## The band gaps of crystals that contain tin from calculation

I ran PBE+D3 calculations in GPAW for 12 crystals that contain tin, and the table gives their band gaps. For the structures, I used the result of a relaxation with PBE+D3(BJ) done before these runs. I did not calculate the mean atomic mass. It comes directly from the chemical formula. As a rule, PBE+D3 gives band gaps smaller than those found by measurement.

| crystal | mean atomic mass (u) | band gap (eV) |
|---|---|---|
| SnPbSb2 (R3m) | 142 | 0.0 |
| SnSe2 (P6_3/mmc) | 92 | 0.0 |
| SnSe2 (CdI2 type) | 92 | 0.3 |
| CdSnS2 (R3m) | 74 | 0.6 |
| MgSnI2O2 (Pmm2) | 71 | 0.0 |
| SnO (Cmc2_1) | 67 | 1.2 |
| CdSn3O4 (P4mm) | 67 | 0.4 |
| MgSn5O6 (P4mm) | 59 | 0.5 |
| CuSnO2 (P4mm) | 54 | 0.0 |
| BeSnS2 (Cm) | 48 | 1.3 |
| Ca2SnPbF8 (P4mm) | 47 | 3.3 |
| Ca2CdSnF8 (P4mm) | 39 | 2.3 |

Where the mean atomic mass is higher, the band gap is mostly smaller. An exception to this is CdSnS2. Its mean atomic mass (74 u) is higher than that of CuSnO2 (54 u), yet its band gap (0.6 eV) is larger than the 0.0 eV of CuSnO2.